Below are minimum direct gap, mean nearest-neighbour distance and effective electron mass for 12 crystals of three elements. Every value is a calculated result. The calculations used r2SCAN and were run in VASP.

\begin{tabular}{lrrrr}
\hline
crystal & structure & minimum direct gap (eV) & mean nearest-neighbour distance (Å) & electron mass (mₑ) \\
\hline
In2AsP & Cm & 0.5 & 2.579 & 0.038 \\
Pb2SeS & Pmn2\_1 & 0.7 & 2.969 & 0.167 \\
MgZn4O5 & I-4m2 & 1.5 & 1.972 & 0.233 \\
SnPbO3 & Amm2 & 3.0 & 2.109 & 0.277 \\
RbAgCl2 & P-3m1 & 3.1 & 2.926 & 0.377 \\
Cs2ZnBr4 & Pnma & 4.5 & 2.777 & 0.381 \\
AlBiO3 & P-3m1 & 2.1 & 2.136 & 0.399 \\
Na3AsSe4 & I-43m & 0.9 & 2.589 & 0.488 \\
Sr3Hf2O7 & I4/mmm & 4.5 & 2.184 & 0.515 \\
Y2MgO4 & I4/mmm & 3.7 & 2.030 & 0.522 \\
AlNO4 & P3\_121 & 6.5 & 1.437 & 0.574 \\
Li2Ta4O11 & R-3c & 4.1 & 1.972 & 1.246 \\
\hline
\end{tabular}

As a rule, the effective electron mass is larger in crystals whose minimum direct gap is larger. SnPbO3 and Na3AsSe4 are an example of an exception. Although the minimum direct gap of SnPbO3 is larger, at 3.0 eV against 0.9 eV, its effective electron mass is smaller, at 0.277 mₑ against 0.488 mₑ. Averaged over the 7 crystals that contain oxygen, the minimum direct gap is 3.6 eV. Averaged over the others, it is 1.9 eV. For AlNO4, the minimum direct gap is 6.5 eV. No other crystal in the table reaches this value. At the other end, In2AsP has the smallest minimum direct gap, 0.5 eV.